The table lists the density and effective hole mass of 7 crystals that contain carbon, calculated with PW91 in GPAW 26.7.0. Calculations with PW91 usually overestimate volumes slightly, so the densities come out slightly too low.

```
crystal,structure,density (g/cm³),hole mass (mₑ)
HfSiC2,P3m1,7.18,0.883
Sr2P2CCl2,C2/m,2.76,0.872
ZrSiC2,P3m1,4.44,0.847
Al4C3,R-3m,2.92,0.724
SiC,zinc blende,3.16,0.491
HfSiC2,P6_3mc,7.16,0.411
ZrSiC2,P6_3mc,4.42,0.242
```

The effective hole mass and the density vary here without a clear connection. A near match in effective hole mass (0.883 mₑ for HfSiC2 (P3m1), 0.872 mₑ for Sr2P2CCl2) comes with a clear gap in density (7.18 g/cm³ against 2.76 g/cm³).